The density of states near the Fermi level and mean nearest-neighbour distance shown here for 6 films with (110) faces come from PBEsol calculations run in VASP.

\begin{tabular}{lrrrr}
\hline
crystal & crystal structure & film & DOS within 0.2 eV of the Fermi level (states/eV per atom) & mean nearest-neighbour distance (Å) \\
\hline
LiPb(110) & CsCl type & 5.0 Å & 0.588 & 3.019 \\
Al(110) & – & 10 Å, Al at the surface & 0.514 & 2.783 \\
MgZrGaRu(110) & F-43m & 6.8 Å & 0.752 & 2.702 \\
AlCo2Pt(110) & Pmmm & 6.4 Å & 1.286 & 2.481 \\
NiCu2Ag(110) & P4mm & 7.6 Å & 0.646 & 2.440 \\
FeCo3(110) & Pmmm & 6.0 Å & 0.927 & 2.425 \\
\hline
\end{tabular}

Where the mean nearest-neighbour distance is larger, the density of states near the Fermi level tends to be lower. One exception is LiPb(110): its mean nearest-neighbour distance is larger than that of Al(110) (3.019 Å against 2.783 Å), yet its density of states near the Fermi level is higher (0.588 states/eV per atom against 0.514 states/eV per atom). Density of states near the Fermi level ranges from 0.514 states/eV per atom for Al(110) to 1.286 states/eV per atom for AlCo2Pt(110).